### Crystals that contain indium and their effective hole mass and effective electron mass

We calculated the effective hole mass and effective electron mass of 16 crystals that contain indium with r2SCAN, using VASP, and collected the results in the table. Before these calculations, the structures had been relaxed with a different method, PBE. Mean atomic masses were taken from the formulas, not from the calculations.

```json
[
  {"crystal": "AlIn3As4", "structure": "P-43m", "mean atomic mass (u)": 83.89, "hole mass (mₑ)": 0.1, "electron mass (mₑ)": 0.03},
  {"crystal": "InAlSb2", "structure": "R3m", "mean atomic mass (u)": 96.33, "hole mass (mₑ)": 0.1, "electron mass (mₑ)": 0.05},
  {"crystal": "In8As3P5", "structure": "Pm", "mean atomic mass (u)": 81.14, "hole mass (mₑ)": 0.1, "electron mass (mₑ)": 0.04},
  {"crystal": "Al2In2SbAsP2", "structure": "Pmm2", "mean atomic mass (u)": 67.78, "hole mass (mₑ)": 0.2, "electron mass (mₑ)": 0.12},
  {"crystal": "Na2InAgH4O4", "structure": "I-42m", "mean atomic mass (u)": 28.06, "hole mass (mₑ)": 0.3, "electron mass (mₑ)": 0.65},
  {"crystal": "AlGaInP3", "structure": "Cm", "mean atomic mass (u)": 50.74, "hole mass (mₑ)": 0.3, "electron mass (mₑ)": 0.37},
  {"crystal": "Sc8AlInN10", "structure": "P-1", "mean atomic mass (u)": 32.08, "hole mass (mₑ)": 0.5, "electron mass (mₑ)": 0.36},
  {"crystal": "ScInN2", "structure": "P4/nmm", "mean atomic mass (u)": 46.95, "hole mass (mₑ)": 0.5, "electron mass (mₑ)": 0.36},
  {"crystal": "In2SeS", "structure": "Pmn2_1", "mean atomic mass (u)": 85.17, "hole mass (mₑ)": 0.6, "electron mass (mₑ)": 0.35},
  {"crystal": "YInN2", "structure": "R-3m", "mean atomic mass (u)": 57.94, "hole mass (mₑ)": 0.7, "electron mass (mₑ)": 0.19},
  {"crystal": "AlGaIn2S6", "structure": "R3", "mean atomic mass (u)": 51.87, "hole mass (mₑ)": 0.7, "electron mass (mₑ)": 0.12},
  {"crystal": "Sc2GaInO6", "structure": "P-3m1", "mean atomic mass (u)": 37.04, "hole mass (mₑ)": 0.8, "electron mass (mₑ)": 0.31},
  {"crystal": "Sc2AlInN4", "structure": "P3m1", "mean atomic mass (u)": 35.97, "hole mass (mₑ)": 0.8, "electron mass (mₑ)": 0.31},
  {"crystal": "Sc2AlInO6", "structure": "R3", "mean atomic mass (u)": 32.77, "hole mass (mₑ)": 1.7, "electron mass (mₑ)": 0.50},
  {"crystal": "Al2GaInO6", "structure": "R3", "mean atomic mass (u)": 33.45, "hole mass (mₑ)": 1.9, "electron mass (mₑ)": 0.30},
  {"crystal": "AlGa2InO6", "structure": "Cm", "mean atomic mass (u)": 37.72, "hole mass (mₑ)": 5.7, "electron mass (mₑ)": 0.26}
]
```

Among these crystals, AlIn3As4 has the smallest effective electron mass (0.03 mₑ) and Na2InAgH4O4 the largest (0.65 mₑ). Where the effective electron mass is larger, the mean atomic mass is usually lower. Not every pair follows this. For AlGaInP3 and Al2GaInO6 the effective electron mass is 0.37 mₑ and 0.30 mₑ, and the mean atomic mass is 50.74 u and 33.45 u, so AlGaInP3 has the larger effective electron mass but the higher mean atomic mass. Averaged over the 3 crystals that contain arsenic, the effective electron mass is 0.06 mₑ. The remaining crystals average 0.32 mₑ.